Computed density of states near the Fermi level and maximum atomic spin moment for point defects in crystals that contain iron

This brief covers 7 point defects in crystals that contain iron. Their density of states near the Fermi level and maximum atomic spin moment, as listed in the table, were calculated with rVV10 in the unnamed plane-wave code.

| crystal | crystal structure | defect | DOS within 0.4 eV of the Fermi level (states/eV per atom) | max. spin moment of an atom (μB) |
|---|---|---|---|---|
| Fe3Re | P6_3/mmc | 25% Cd | 1.2 | 1.6 |
| FeI2 | CdI2 type | Fe vacancy, cell of 26 atoms | 1.0 | 3.5 |
| MnFePd6 | Fm-3m | Pd-on-Mn antisite, cell of 32 atoms | 1.0 | 3.9 |
| FeTe | P4/nmm | Fe vacancy, cell of 31 atoms | 0.8 | 2.2 |
| Cr2FeAuTe6 | R3 | Cr vacancy (7-fold site), cell of 29 atoms | 0.7 | 2.9 |
| NbFeS4 | P-6m2 | H interstitial, cell of 25 atoms | 0.7 | 1.7 |
| Mg2FeBr5Cl | P3m1 | Mg vacancy (next to 6 Br), cell of 35 atoms | 0.5 | 3.5 |

The density of states near the Fermi level ranges from 0.5 states/eV per atom for the Mg vacancy in Mg2FeBr5Cl to 1.2 states/eV per atom for Fe3Re with 25% Cd. Within this set, the maximum atomic spin moment shows no consistent dependence on the density of states near the Fermi level.